# Results for crystals that contain ruthenium: Fermi velocity, density of states near the Fermi level, volume per atom and basal-plane product of resistivity and mean free path

This table collects our PBEsol results for the Fermi velocity, density of states near the Fermi level, volume per atom and basal-plane product of resistivity and mean free path of 10 crystals that contain ruthenium. We run all calculations in Quantum ESPRESSO.

| crystal | structure | mean Fermi velocity (×10⁵ m/s) | DOS within 0.2 eV of the Fermi level (states/eV per atom) | volume per atom (Å³) | basal-plane product of resistivity and mean free path (×10⁻¹⁶ Ω m²) |
|---|---|---|---|---|---|
| CuRu | WC type | 3.7 | 1.206 | 12.62 | 4.2 |
| AlCuIrRu | P4mm | 2.8 | 0.862 | 12.97 | 7.5 |
| Al2CuRu | P4/mmm | 6.6 | 0.299 | 13.03 | 11.9 |
| RhRu | P4/nmm | 5.5 | 1.043 | 13.43 | 3.7 |
| CuPtIrRu | P4mm | 4.9 | 0.663 | 13.47 | 6.7 |
| TiGaRu2 | P4/mmm | 3.9 | 0.605 | 13.64 | 11.5 |
| PtRu | WC type | 3.7 | 1.355 | 14.18 | 5.1 |
| AgRu | R-3m | 3.7 | 1.293 | 14.84 | 5.0 |
| Nb2CuRu | P4/mmm | 3.3 | 0.794 | 15.11 | 7.9 |
| TiTaAlRu | P4mm | 2.5 | 1.086 | 15.61 | 7.1 |

Al2CuRu has the largest basal-plane product of resistivity and mean free path in the table, 11.9 ×10⁻¹⁶ Ω m², and RhRu has the smallest basal-plane product of resistivity and mean free path, 3.7 ×10⁻¹⁶ Ω m². As a tendency, the table pairs a larger basal-plane product of resistivity and mean free path with a lower density of states near the Fermi level. The tendency does not hold for PtRu and RhRu. Although PtRu has the larger basal-plane product of resistivity and mean free path of the two, 5.1 ×10⁻¹⁶ Ω m² against 3.7 ×10⁻¹⁶ Ω m², its density of states near the Fermi level of 1.355 states/eV per atom is higher than the 1.043 states/eV per atom of RhRu. The comparison of AlCuIrRu with CuPtIrRu gives a further exception. Although AlCuIrRu has the larger basal-plane product of resistivity and mean free path, with 7.5 ×10⁻¹⁶ Ω m² against 6.7 ×10⁻¹⁶ Ω m², its density of states near the Fermi level (0.862 states/eV per atom) is higher than the value for CuPtIrRu (0.663 states/eV per atom). Averaged over the 3 crystals that contain aluminium, the basal-plane product of resistivity and mean free path is 8.8 ×10⁻¹⁶ Ω m², against 6.3 ×10⁻¹⁶ Ω m² for the remaining crystals.